Here I have collected bulk modulus and transverse speed of sound for 14 crystals that contain platinum. All values were calculated with EAM, using LAMMPS.

\begin{tabular}{lrr}
\hline
crystal & bulk modulus (GPa) & transverse speed of sound (km/s) \\
\hline
Al7Pt (Fm-3m) & 102.25 & 2.9 \\
Cu2AgPt (P2/m) & 127.38 & 1.8 \\
TiAu7Pt (Imm2) & 153.91 & 1.2 \\
AlCoPt (half-Heusler) & 167.19 & 1.3 \\
Co2CuPt (P2/m) & 181.01 & 2.0 \\
Fe3Pd4Pt (Pmmm) & 181.72 & 2.2 \\
FeNi2Pt (Pmmm) & 187.87 & 2.1 \\
Co2NiPt (Pmmm) & 190.82 & 2.1 \\
Ta2Pt (I4/mcm) & 195.09 & 1.9 \\
CoNiPt2 (P3m1) & 217.06 & 1.9 \\
Co2PdPt (Cmmm) & 223.18 & 2.2 \\
CoNiPt2 (I4/mmm) & 223.49 & 1.9 \\
AgPtMo6 (Pm-3) & 236.91 & 3.1 \\
CoNiPt4 (P4/nmm) & 244.02 & 1.9 \\
\hline
\end{tabular}

Sorting by bulk modulus does not bring the transverse speeds of sound into any recognisable order. The transverse speed of sound is highest for AgPtMo6, with 3.1 km/s, and lowest for TiAu7Pt, with 1.2 km/s.